**Overview of refractive index and density for crystals that contain oxygen**

For 6 crystals that contain oxygen we calculated the refractive index and density with PBEsol in Quantum ESPRESSO, and the results are in the table below.

| crystal | structure | long-wavelength refractive index | density (g/cm³) |
|---|---|---|---|
| KAsO2 | Pbcm | 1.81 | 3.41 |
| Cs2O | R-3m | 2.15 | 4.65 |
| TaNbO5 | Pmc2_1 | 2.05 | 4.88 |
| Sr2ZrTiO6 | P4mm | 2.26 | 5.21 |
| Ba2ScNbO6 | Amm2 | 2.27 | 6.05 |
| GaInO3 | R3c | 2.21 | 7.02 |

There is a rough trend that the density is higher where the refractive index is higher. The trend breaks for Cs2O and TaNbO5. Cs2O has a refractive index of 2.15 and TaNbO5 one of 2.05, yet the density is 4.65 g/cm³ for Cs2O and 4.88 g/cm³ for TaNbO5, so lower for Cs2O.